**Point defects in crystals that contain zirconium: change in volume per atom and gap between filled and empty levels**

Calculations with r2SCAN+rVV10 in the unnamed plane-wave code gave the change in volume per atom and gap between filled and empty levels listed here for 11 point defects in crystals that contain zirconium.

```
crystal    crystal structure                      defect  change in volume (%)  gap between filled and empty levels (eV)
ZrPtTeS3                P3m1                     3.7% As                −0.116                                      0.00
ZrTiSe2S2               P3m1                    12.5% As                −1.553                                      0.00
ZrO2                I4_1/amd  Cl-doped, cell of 30 atoms                 2.580                                      0.00
Zr3Ni3Sb4              I-43d  Ir-doped, cell of 40 atoms                 1.160                                      0.00
BaZrO3      cubic perovskite  Fe-doped, cell of 40 atoms                −2.169                                      0.00
ZrSiO4              I4_1/amd   V-doped, cell of 48 atoms                 1.266                                      0.35
BaZr2SnO6               Pmm2  Bi-doped, cell of 40 atoms                 0.490                                      0.74
ZrPtSn          half-Heusler  Pb-doped, cell of 48 atoms                 0.241                                      1.11
ZrTiO4                  P2/c   V-doped, cell of 36 atoms                −1.921                                      1.14
Ba2ZrO4               I4/mmm   S-doped, cell of 35 atoms                 4.067                                      3.29
ZrHf3O8                P-4m2                    16.7% Si                −2.657                                      4.87
```

No clear connection between the change in volume per atom and the gap between filled and empty levels appears in these data.